# Calculated net spin moment per atom and density of states near the Fermi level for films that contain nickel

The net spin moment per atom and density of states near the Fermi level of 14 films that contain nickel, calculated at the PBEsol level with FLEUR MaX-R8.1, are listed in the table. The geometries used here were obtained from an earlier relaxation with PBE.

```
crystal           crystal structure                     film  net moment per atom (μB)  DOS within 0.2 eV of the Fermi level (states/eV per atom)
NiPtRh(0001)                      –  14 Å, Ni at the surface                      0.52                                                       2.01
Co3Ni2PtIr2(100)                  –  10 Å, Pt at the surface                      0.98                                                       1.39
Fe3Ni(111)               Cu3Au type                    8.3 Å                      2.16                                                       1.21
FeNi(110)                    P4/mmm                    3.6 Å                      1.83                                                       1.07
Co2NiIr(100)                      –  10 Å, Co at the surface                      1.12                                                       1.30
Fe2Ni(001)                   I4/mmm                   11.1 Å                      2.01                                                       0.97
Ni3Pd2(100)                    C2/m                    3.7 Å                      0.65                                                       1.90
Ni3PdPt(100)                      –   8 Å, Pd at the surface                      0.61                                                       1.67
MnNi3Pt(100)                      –   8 Å, Mn at the surface                      1.30                                                       1.20
FeNi3(111)               Cu3Au type                    6.1 Å                      1.28                                                       0.95
Ni2Pt(100)                     Immm                    6.7 Å                      0.63                                                       1.64
Ni3Pt2(100)                       –   8 Å, Pt at the surface                      0.61                                                       1.70
AlCo2Ni(100)                 I4/mmm                    7.1 Å                      0.78                                                       1.37
Fe2Ni3(100)                       –   7 Å, Ni at the surface                      1.50                                                       1.13
```

A broad inverse correlation between density of states near the Fermi level and net spin moment per atom is observed, with a higher density of states near the Fermi level mostly going together with a smaller net spin moment per atom. One counterexample is found in Fe3Ni(111), whose density of states near the Fermi level is higher than that of FeNi3(111) (1.21 states/eV per atom against 0.95 states/eV per atom) while its net spin moment per atom is larger (2.16 μB against 1.28 μB).